For this table we took 10 crystals of space group Imm2 and ran r2SCAN calculations in VASP to get their mean nearest-neighbour distance, minimum direct gap and formation energy. The mean atomic mass was simply worked out from each formula and was not part of the calculated results.

| crystal | mean nearest-neighbour distance (Å) | minimum direct gap (eV) | mean atomic mass (u) | formation energy (eV/atom) |
|---|---|---|---|---|
| LaScAl2O6 | 1.9608 | 4.162 | 33.4 | -3.569 |
| Si5Ge | 2.3599 | 1.264 | 35.5 | 0.006 |
| NaLaSn2O6 | 2.1195 | 2.943 | 49.5 | -2.385 |
| Al2InAs2P | 2.4535 | 1.852 | 58.3 | -0.554 |
| Ga3As2P | 2.3927 | 1.363 | 65.0 | -0.475 |
| Cd2PbTe2Se | 2.8119 | 1.423 | 127.7 | -0.497 |
| AlGaTeS2 | 2.3442 | 2.509 | 57.7 | -0.873 |
| Zn2PbTe2Se | 2.6541 | 1.480 | 112.0 | -0.482 |
| In2BAsP2 | 2.1989 | 0.916 | 62.9 | -0.180 |
| Hg2PbTe2Se | 2.8270 | 0.692 | 157.1 | -0.226 |

Of all the crystals, LaScAl2O6 had the largest minimum direct gap, 4.162 eV, and Hg2PbTe2Se had the smallest minimum direct gap, 0.692 eV. We saw minimum direct gap run against formation energy in the main, so that a higher formation energy usually went with a smaller minimum direct gap. One exception was Si5Ge against Hg2PbTe2Se. Si5Ge had the higher formation energy (0.006 eV/atom against -0.226 eV/atom), yet its minimum direct gap was larger, 1.264 eV against 0.692 eV. Among the 3 crystals that contain aluminium, the average minimum direct gap was 2.841 eV, against 1.440 eV among all the others. In the series Zn2PbTe2Se 1.480 eV, Cd2PbTe2Se 1.423 eV, Hg2PbTe2Se 0.692 eV, where only one element changed down a group, the minimum direct gap went down each time.